The volume per atom and density of 8 crystals of two elements follow. They were calculated with SIESTA, using AM05.

```
crystal	structure	volume per atom (Å³)	density (g/cm³)
LiAg	CsCl type	15.2	6.276
GeO2	P3_221	13.7	4.243
LiMg3	Fm-3m	21.4	1.551
Pt3Rh	Cmmm	14.5	19.646
Zr2S	P6_3/mmc	19.8	6.012
Si5Ge3	Cm	21.3	3.484
LiC	Immm	11.7	1.347
ScPt	CsCl type	17.3	11.520
```

The largest volume per atom belongs to LiMg3, at 21.4 Å³. The smallest volume per atom belongs to LiC, at 11.7 Å³. Sorting by volume per atom gives no clear order in the density. The rule is simple. Divide the mean atomic mass in u by the volume per atom in Å³. Then multiply by 1.6605. The result is the density in g/cm³.